The table lists the Grüneisen parameter, heat capacity at 300 K, entropy at 298 K and volume per atom of 9 crystals of space group Pnma, calculated with PBEsol in VASP.

| crystal | Grüneisen parameter at 300 K | isobaric heat capacity at 300 K (J/(K·mol of atoms)) | entropy at 298 K (J/(K·mol of atoms)) | volume per atom (Å³) |
|---|---|---|---|---|
| TaPdSi | 2.010 | 23.2 | 30.20 | 14.75 |
| ZrPtSi | 1.938 | 22.8 | 28.93 | 16.07 |
| BaBr2 | 1.913 | 25.7 | 49.62 | 32.74 |
| PdSi | 1.741 | 23.1 | 28.71 | 14.54 |
| AlPt | 1.569 | 23.4 | 32.01 | 15.13 |
| PbCl2 | 1.393 | 25.0 | 44.55 | 25.55 |
| PbBr2 | 1.327 | 25.4 | 52.17 | 29.80 |
| Sr2Si | 1.198 | 24.5 | 40.66 | 32.08 |
| LaSi | 1.175 | 24.2 | 34.33 | 24.76 |

The largest volume per atom in the table belongs to BaBr2 (32.74 Å³), the smallest volume per atom to PdSi (14.54 Å³). A higher entropy at 298 K is, for most entries, accompanied by a larger volume per atom. This does not apply to every pair. TaPdSi has a higher entropy at 298 K than ZrPtSi (30.20 J/(K·mol of atoms) and 28.93 J/(K·mol of atoms)) and nevertheless a smaller volume per atom (14.75 Å³ and 16.07 Å³).